Calculated effective hole mass, minimum direct gap and effective electron mass of crystals that contain chlorine

The table below gives the effective hole mass, minimum direct gap and effective electron mass of 12 crystals that contain chlorine, which I calculated with PBE in FLEUR MaX-R8.1. All structures used here had first been relaxed with PBEsol.

| crystal | structure | hole mass (mₑ) | minimum direct gap (eV) | electron mass (mₑ) |
|---|---|---|---|---|
| CsPbCl3 | cubic perovskite | 0.184 | 1.96 | 0.26 |
| K2CuAsCl6 | Fm-3m | 0.357 | 1.65 | 0.35 |
| TlCl | CsCl type | 0.370 | 1.93 | 0.22 |
| CsCdCl3 | cubic perovskite | 0.579 | 2.44 | 0.25 |
| LiAgCl2 | P4/mmm | 0.651 | 3.76 | 0.30 |
| Sr2H2BrCl | P4mm | 0.822 | 3.84 | 0.53 |
| Li5BrCl4 | R-3m | 0.839 | 5.28 | 0.46 |
| CuAgCl2 | P3m1 | 0.851 | 0.41 | 0.21 |
| PbCl2 | fluorite | 1.345 | 4.01 | 0.46 |
| K2TeCl6 | Fm-3m | 1.775 | 2.72 | 0.53 |
| Rb4HCl3 | P4/mmm | 1.936 | 3.60 | 0.51 |
| CaBrCl | P2/m | 2.123 | 4.83 | 0.71 |

Of all entries, Li5BrCl4 shows the largest minimum direct gap (5.28 eV) and CuAgCl2 the smallest (0.41 eV). I see a general tendency for minimum direct gap and effective electron mass to increase together.

CsCdCl3 and K2CuAsCl6 go against this: CsCdCl3 has the larger minimum direct gap of the two (2.44 eV against 1.65 eV), yet its effective electron mass is smaller (0.25 mₑ against 0.35 mₑ). Averaged over the 3 crystals that contain bromine, the minimum direct gap is 4.65 eV. For the rest it is 2.50 eV.